Crystals that contain sulfur compared by volume per atom, formation energy and density

For 13 crystals that contain sulfur, the volume per atom, formation energy and density shown below come from calculations with PET-MAD-S 1.6+D3(BJ), run in UPET.

| crystal | structure | volume per atom (Å³) | formation energy (eV/atom) | density (g/cm³) |
|---|---|---|---|---|
| W2MoS6 | Cm | 17.8 | -1.03 | 6.8 |
| TiPtS4 | P2/m | 19.0 | -0.99 | 5.4 |
| Mo4Se5S3 | P3m1 | 19.6 | -0.86 | 6.2 |
| ZnSnS3 | R3c | 19.8 | -0.63 | 4.7 |
| Li2YBiS4 | C2/m | 20.4 | -1.59 | 4.5 |
| ZrPtS4 | P2/m | 20.8 | -1.11 | 5.5 |
| ScAgP2S6 | P-31c | 21.1 | -0.88 | 3.2 |
| MoTeS | P-3m1 | 21.6 | -0.61 | 6.6 |
| CdZnS2 | R3m | 22.0 | -0.92 | 4.6 |
| ZnHgS2 | P3m1 | 22.3 | -0.62 | 6.2 |
| As2S3 | P-1 | 24.7 | -0.24 | 3.3 |
| CsNa2CuS2 | P4mm | 27.4 | -0.76 | 3.1 |
| BiSb3Te4S2 | Cm | 30.4 | -0.22 | 6.3 |

Where the volume per atom is larger, the formation energy is mostly higher too. The tendency has exceptions, among them CdZnS2 and ZnSnS3. Although the volume per atom of CdZnS2 is larger, at 22.0 Å³ against 19.8 Å³, its formation energy is lower: -0.92 eV/atom against -0.63 eV/atom. The comparison of Li2YBiS4 with TiPtS4 runs against the trend as well. Although Li2YBiS4 has the larger volume per atom (20.4 Å³ versus 19.0 Å³), the formation energy of Li2YBiS4, at -1.59 eV/atom, is lower than the -0.99 eV/atom found for TiPtS4. Looking at formation energy alone, BiSb3Te4S2 leads with -0.22 eV/atom, and Li2YBiS4 trails with -1.59 eV/atom.

Not every crystal listed here is guaranteed to be makeable. Calculations of this kind cannot settle that, and some exist only on paper.